Maximum atomic spin moment and gap between filled and empty levels of point defects in crystals that contain fluorine

For 15 point defects in crystals that contain fluorine we calculated the maximum atomic spin moment and gap between filled and empty levels with PBEsol, using VASP. The results are collected in the table below. All calculations were carried out on structures relaxed beforehand with PBE.

| crystal | crystal structure | defect | max. spin moment of an atom (μB) | gap between filled and empty levels (eV) |
|---|---|---|---|---|
| AlF3 | ReO3 type | Ti-doped, cell of 32 atoms | 0.916 | 0.000 |
| KAgGeF6 | F-43m | Al-doped, cell of 36 atoms | 0.203 | 0.000 |
| BaF2 | fluorite | Ba vacancy, cell of 23 atoms | 0.146 | 0.000 |
| KMgF3 | cubic perovskite | Bi-doped, cell of 35 atoms | 0.488 | 0.000 |
| CaF2 | I4/mmm | Sc-doped, +1% biaxial strain in the (001) plane, cell of 24 atoms | 0.734 | 0.000 |
| Mg3ZnF8 | Pmmm | Ag-doped, cell of 36 atoms | 0.577 | 0.018 |
| CaZnF4 | I4_1/a | Zn vacancy, cell of 23 atoms | 0.170 | 0.030 |
| CaAlF5 | C2/c | Ge-doped, cell of 28 atoms | 0.387 | 0.121 |
| KAuF4 | I4/mcm | Se-doped, cell of 24 atoms | 0.489 | 0.294 |
| CsHgF3 | P4/mmm | H interstitial, +2% biaxial strain in the (001) plane, cell of 31 atoms | 0.340 | 0.405 |
| NaSb3F10 | P6_3 | Pb-doped, cell of 28 atoms | 0.279 | 0.441 |
| BaPdF4 | I4/mcm | H interstitial, cell of 25 atoms | 0.829 | 0.470 |
| CsBe2BO3F2 | R32 | Ge-doped, cell of 36 atoms | 0.308 | 0.957 |
| RbBiF6 | R-3 | F interstitial, +2% biaxial strain in the (0001) plane, cell of 25 atoms | 0.450 | 1.110 |
| BeF2 | P3_121 | F vacancy, cell of 26 atoms | 0.156 | 1.716 |

For the crystals in the table, the maximum atomic spin moment and the gap between filled and empty levels appear to be unrelated.